Here, 11 films that contain phosphorus are listed with their work function and mean nearest-neighbour distance. Each value was computed with PBEsol in Quantum ESPRESSO.

| crystal | crystal structure | film | work function (eV) | mean nearest-neighbour distance (Å) |
|---|---|---|---|---|
| NbP(11-20) | WC type | 8.2 Å | 4.10 | 2.47 |
| BaNiAgP2(100) | I-4m2 | 6.2 Å | 3.30 | 2.45 |
| WP2(100) | C2/m | 3.7 Å | 4.72 | 2.42 |
| Nb2GeAsP2(100) | – | 8 Å, Ge at the surface | 4.03 | 2.41 |
| Ca3Co6As4P2(101) | – | 11 Å, P at the surface | 4.66 | 2.35 |
| Zr4PN3(10-10) | – | 11 Å, P at the surface | 4.88 | 2.32 |
| CoWP(010) | Pnma | 5.6 Å | 4.97 | 2.26 |
| TaP4(101) | P4/mmm | 10.8 Å | 4.74 | 2.25 |
| Co2W2BP(010) | Pmn2_1 | 11.7 Å | 5.04 | 2.21 |
| Co2PBr(11-20) | P-6m2 | 8.0 Å | 5.26 | 2.20 |
| Sc2AlIn3P2N4(010) | – | 10 Å, P at the surface | 4.68 | 2.14 |

Of all crystals in the table, NbP(11-20) has the largest mean nearest-neighbour distance, at 2.47 Å. Sc2AlIn3P2N4(010) has the smallest mean nearest-neighbour distance, at 2.14 Å. Crystals with a larger mean nearest-neighbour distance tend to have a smaller work function. This is a general trend and not a strict rule. Comparing CoWP(010) and Sc2AlIn3P2N4(010) shows an exception. The mean nearest-neighbour distance is larger for CoWP(010) (2.26 Å) than for Sc2AlIn3P2N4(010) (2.14 Å). The work function, however, is larger for CoWP(010) (4.97 eV) than for Sc2AlIn3P2N4(010) (4.68 eV).